Point defects in crystals that contain nitrogen: maximum atomic spin moment and maximum gap near the Fermi level

The following maximum atomic spin moment and maximum gap near the Fermi level values were obtained from VASP calculations with optB86b-vdW. The set comprised 6 point defects in crystals that contain nitrogen. Before these calculations, all structures were relaxed with r2SCAN.

```json
[
  {"crystal": "GaN", "crystal structure": "wurtzite", "defect": "Te-doped, cell of 36 atoms", "max. spin moment of an atom (μB)": 0.2, "max. gap near the Fermi level (eV)": 1.0},
  {"crystal": "Si3Sn3N8", "crystal structure": "Pm", "defect": "B-doped, cell of 28 atoms", "max. spin moment of an atom (μB)": 0.2, "max. gap near the Fermi level (eV)": 1.4},
  {"crystal": "Ga2B3N5", "crystal structure": "Cm", "defect": "N vacancy (site 2 of 5), cell of 29 atoms", "max. spin moment of an atom (μB)": 0.1, "max. gap near the Fermi level (eV)": 1.5},
  {"crystal": "MgCN2", "crystal structure": "P6_3/mmc", "defect": "Au-doped, cell of 72 atoms", "max. spin moment of an atom (μB)": 0.4, "max. gap near the Fermi level (eV)": 1.9},
  {"crystal": "Si3Ge3N8", "crystal structure": "P-6", "defect": "Ge vacancy, cell of 27 atoms", "max. spin moment of an atom (μB)": 0.6, "max. gap near the Fermi level (eV)": 2.4},
  {"crystal": "BN", "crystal structure": "wurtzite", "defect": "B vacancy, cell of 47 atoms", "max. spin moment of an atom (μB)": 0.4, "max. gap near the Fermi level (eV)": 4.6}
]
```

As a rule, where the maximum atomic spin moment was larger, the maximum gap near the Fermi level was larger too. Against the tendency, Te-doped GaN shows a larger maximum atomic spin moment than the N vacancy in Ga2B3N5 (0.2 μB vs. 0.1 μB), while its maximum gap near the Fermi level is smaller (1.0 eV vs. 1.5 eV). Of all entries, the B vacancy in BN had the largest maximum gap near the Fermi level (4.6 eV) and Te-doped GaN the smallest (1.0 eV).